Computed formation energy and elastic constant C44 across crystals of space group P4mm

I run PET-OMat-S calculations in UPET 0.3.1 for 18 crystals of space group P4mm, and the table shows the resulting formation energy and elastic constant C44.

```
crystal,formation energy (eV/atom),C44 (GPa)
Cd3CoCu3Ag,0.154,47
CrFe2Ni,0.064,91
CoNi2Cu,0.048,116
TiNb2CoCu6,0.024,80
Fe3CoNiPd,0.021,89
Ru4SbP,0.018,31
CoNiCuPt,0.015,119
Au5Pt3,0.010,31
Ni2PdPt,-0.024,106
Fe2Co3Pd3,-0.031,104
Fe2Co3Ni3,-0.045,131
Zn2Ni2SbAs,-0.108,46
AlCuIrRu,-0.187,153
TiTaNbCo9,-0.220,155
Ni2Ru2SiGe,-0.244,54
Ti5Al10Co,-0.409,89
Al4CoCu2Ir,-0.489,102
K2Mg2BiSb,-0.521,10
```

The formation energy is highest for Cd3CoCu3Ag, at 0.154 eV/atom, and lowest for K2Mg2BiSb, at −0.521 eV/atom. In this table, the elastic constant C44 does not follow the formation energy in any clear way. The crystals that contain aluminium (3 of them) have a mean formation energy of −0.362 eV/atom, the others one of −0.056 eV/atom.